The values in this table were calculated, not taken from elsewhere: maximum zone-centre phonon frequency without LO shift, formation energy and volume per atom for 17 crystals that contain molybdenum, from rVV10 runs in the unnamed code.

| crystal | structure | max. phonon at Γ, no LO shift (cm⁻¹) | formation energy (eV/atom) | volume per atom (Å³) |
|---|---|---|---|---|
| W2MoS6 | P3m1 | 445 | -0.923 | 18.54 |
| CrMo3Se4S4 | P3m1 | 435 | -0.713 | 19.47 |
| MoSnS4 | P-6m2 | 398 | -0.490 | 20.73 |
| MoTeS | R3m | 390 | -0.523 | 21.96 |
| ReMoSeS3 | Pm | 378 | -0.580 | 18.98 |
| Mo3Se2S4 | P-3m1 | 378 | -0.597 | 19.33 |
| MoSn4S10 | P-3m1 | 346 | -0.488 | 22.56 |
| MoTeSe | Pmn2_1 | 295 | -0.328 | 24.87 |
| Mo3Te5Se | R3 | 284 | -0.163 | 26.06 |
| MoTe2 | P-6m2 | 273 | -0.167 | 27.35 |
| TiMo3Te8 | P-6m2 | 270 | -0.260 | 27.01 |
| WMoTe4 | Pmmn | 265 | -0.077 | 26.61 |
| WMoTe4 | Cmm2 | 262 | -0.067 | 27.11 |
| TaMoTe4 | P-6m2 | 260 | -0.202 | 27.40 |
| Mo3SnTe8 | Pmm2 | 260 | -0.029 | 28.27 |
| MoSnTe4 | P-6m2 | 259 | -0.017 | 29.53 |
| PtMoTe4 | P-6m2 | 253 | -0.077 | 27.01 |

The maximum zone-centre phonon frequency without LO shift and the formation energy tended to move in opposite directions: where the maximum zone-centre phonon frequency without LO shift was higher, the formation energy was mostly lower. One exception was MoSnS4: its maximum zone-centre phonon frequency without LO shift was higher than that of Mo3Se2S4 (398 cm⁻¹ against 378 cm⁻¹), yet its formation energy was higher (-0.490 eV/atom against -0.597 eV/atom). The comparison of WMoTe4 (Pmmn) with TaMoTe4 was one more case that did not follow the trend. The maximum zone-centre phonon frequency without LO shift was higher for WMoTe4 (Pmmn), at 265 cm⁻¹ compared with 260 cm⁻¹ for TaMoTe4, yet the formation energy of WMoTe4 (Pmmn) was higher, at -0.077 eV/atom compared with -0.202 eV/atom.